Consider the following 14 point defects in crystals that contain gallium. Their defect formation energy, outward shift of the neighbours and maximum shift of a host atom were calculated using CP2K 2026.2 at the LDA level, and the results are given in the table.

| crystal | crystal structure | defect | defect formation energy (eV) | mean outward shift of neighbours (Å) | max. shift of a host atom (Å) |
|---|---|---|---|---|---|
| AlGaSbP | R3m | P vacancy, cell of 27 atoms | 2.81 | −0.52 | 2.182 |
| Ga5InAs4P2 | Pm | As vacancy (site 1 of 4), cell of 23 atoms | 2.64 | −0.18 | 0.742 |
| Al2Ga3Sb4As | Imm2 | Sb vacancy (site 1 of 4), cell of 49 atoms | 3.08 | −0.24 | 0.713 |
| Ga2Tl2Te3Se | Fmm2 | Se vacancy, cell of 31 atoms | 2.22 | −0.21 | 0.327 |
| Ga2Cd3O6 | R3m | O vacancy (site 2 of 6), cell of 32 atoms | 1.84 | −0.30 | 0.306 |
| AlGa2BAs4 | P3m1 | B-on-Ga antisite (site 1 of 2), cell of 32 atoms | 1.24 | −0.25 | 0.294 |
| Al2GaAs3 | P3m1 | As-on-Ga antisite, cell of 24 atoms | 2.04 | 0.13 | 0.166 |
| GaP | zinc blende | Ga vacancy, cell of 31 atoms | 4.41 | −0.16 | 0.161 |
| Al6GaSb2As5 | R3m | As-on-Sb antisite (next to 4 Al), cell of 42 atoms | −0.81 | −0.14 | 0.139 |
| GaIn2Sb3 | P3m1 | In-on-Ga antisite, cell of 24 atoms | −0.03 | 0.11 | 0.134 |
| Ga3InSe4 | P3m1 | Ga-on-Se antisite (site 3 of 4), cell of 32 atoms | 2.77 | 0.07 | 0.117 |
| AlGa2InO6 | Cm | Al-on-Ga antisite (4-fold site), cell of 30 atoms | −2.63 | −0.07 | 0.077 |
| GaIn4AsP4 | R3m | As-on-P antisite (site 3 of 4), cell of 30 atoms | −0.05 | 0.06 | 0.065 |
| Al2Ga3InP3N3 | P31m | Ga-on-Al antisite, cell of 36 atoms | 1.40 | 0.05 | 0.053 |

Crystals with a larger outward shift of the neighbours tend, on the whole, to have a smaller maximum shift of a host atom. Compare the As-on-Ga antisite in Al2GaAs3 with the Al-on-Ga antisite in AlGa2InO6. The outward shift of the neighbours of the As-on-Ga antisite in Al2GaAs3 is larger (0.13 Å against −0.07 Å), while its maximum shift of a host atom is larger (0.166 Å against 0.077 Å). At one end of the range of outward shifts of the neighbours stands the As-on-Ga antisite in Al2GaAs3, with 0.13 Å. At the other end is the P vacancy in AlGaSbP, with −0.52 Å. The defects are neutral, and their energies are for atoms exchanged with the pure elements.